# Calculated maximum shift of a host atom and outward shift of the neighbours for cadmium vacancies

Below are the maximum shift of a host atom and outward shift of the neighbours of 13 cadmium vacancies. Each value comes from a PBEsol calculation carried out in Quantum ESPRESSO 7.5.

| crystal | crystal structure | defect | max. shift of a host atom (Å) | mean outward shift of neighbours (Å) |
|---|---|---|---|---|
| RbCdF3 | cubic perovskite | Cd vacancy, cell of 39 atoms | 0.252 | 0.14 |
| Cd6TeS5 | P3m1 | Cd vacancy (site 3 of 6), cell of 35 atoms | 0.171 | -0.07 |
| MnCdS2 | R3m | Cd vacancy, cell of 27 atoms | 0.197 | -0.11 |
| CdAg | CsCl type | Cd vacancy, cell of 31 atoms | 0.116 | -0.12 |
| CdP2 | Pna2_1 | Cd vacancy, cell of 23 atoms | 0.272 | -0.17 |
| Cd3HgTe2Se2 | P3m1 | Cd vacancy (site 3 of 3), cell of 31 atoms | 0.369 | -0.18 |
| ZnCdSeS | R3m | Cd vacancy, cell of 27 atoms | 0.223 | -0.20 |
| Cd3Se2S | I-4m2 | Cd vacancy (next to 4 Se), cell of 29 atoms | 0.261 | -0.26 |
| ZnCd2SeS2 | P3m1 | Cd vacancy (next to 1 S and 3 Se), cell of 23 atoms | 0.307 | -0.28 |
| ZnCdSe2 | R3m | Cd vacancy, cell of 27 atoms | 0.357 | -0.29 |
| CdHg3Te4 | P-43m | Cd vacancy, cell of 31 atoms | 0.323 | -0.32 |
| Cd2TeSe | R3m | Cd vacancy (next to 1 Se and 3 Te), cell of 27 atoms | 0.416 | -0.37 |
| Cd5HgTeSe5 | P3m1 | Cd vacancy (site 1 of 5), cell of 35 atoms | 0.435 | -0.42 |

- Of the crystals in the table, the Cd vacancy in RbCdF3 has the largest outward shift of the neighbours, at 0.14 Å, while the Cd vacancy in Cd5HgTeSe5 has the smallest, at -0.42 Å.
- The outward shift of the neighbours and the maximum shift of a host atom largely run against each other: a larger outward shift of the neighbours usually comes with a smaller maximum shift of a host atom.
- The Cd vacancy in RbCdF3 and the Cd vacancy in CdAg provide a counterexample. The outward shift of the neighbours of the Cd vacancy in RbCdF3 is larger (0.14 Å against -0.12 Å), but the maximum shift of a host atom of the Cd vacancy in RbCdF3 is larger (0.252 Å against 0.116 Å).